### Calculated defect formation energy, maximum shift of a host atom and outward shift of the neighbours across tungsten vacancies

Below are 8 tungsten vacancies. For each one the table gives the defect formation energy, maximum shift of a host atom and outward shift of the neighbours, as calculated with MACE-MPA-0 in MACE 0.3.16.

| crystal | crystal structure | defect | defect formation energy (eV) | max. shift of a host atom (Å) | mean outward shift of neighbours (Å) |
|---|---|---|---|---|---|
| WMo | CsCl type | W vacancy, cell of 31 atoms | 3.04 | 0.03 | 0.0 |
| Ta2W | P4/mmm | W vacancy, cell of 23 atoms | 2.95 | 0.03 | 0.0 |
| TaW2Si6 | C2/m | W vacancy, cell of 26 atoms | 3.00 | 0.07 | 0.0 |
| Nb2W3Mo2 | R3m | W vacancy (next to 4 Mo, 4 Nb and 6 W), cell of 27 atoms | 3.31 | 0.07 | 0.0 |
| W3MoSi7Ge | Cm | W vacancy (site 1 of 3), cell of 35 atoms | 2.61 | 0.10 | 0.0 |
| WMo3N2 | Pmm2 | W vacancy (site 1 of 2), cell of 23 atoms | 0.93 | 0.18 | 0.0 |
| HfWN2 | P-6m2 | W vacancy, cell of 35 atoms | −0.27 | 0.27 | 0.1 |
| RuWSi | P-62m | W vacancy, cell of 26 atoms | 1.05 | 0.45 | 0.0 |

Crystals with a higher defect formation energy tend to have a smaller maximum shift of a host atom, though there are exceptions. Counterexample: the W vacancy in Nb2W3Mo2, defect formation energy 3.31 eV, maximum shift of a host atom 0.07 Å, against the W vacancy in Ta2W, defect formation energy 2.95 eV, maximum shift of a host atom 0.03 Å. The defect formation energy is higher for the W vacancy in Nb2W3Mo2, the maximum shift of a host atom larger. The table spans defect formation energy values from −0.27 eV for the W vacancy in HfWN2 up to 3.31 eV for the W vacancy in Nb2W3Mo2.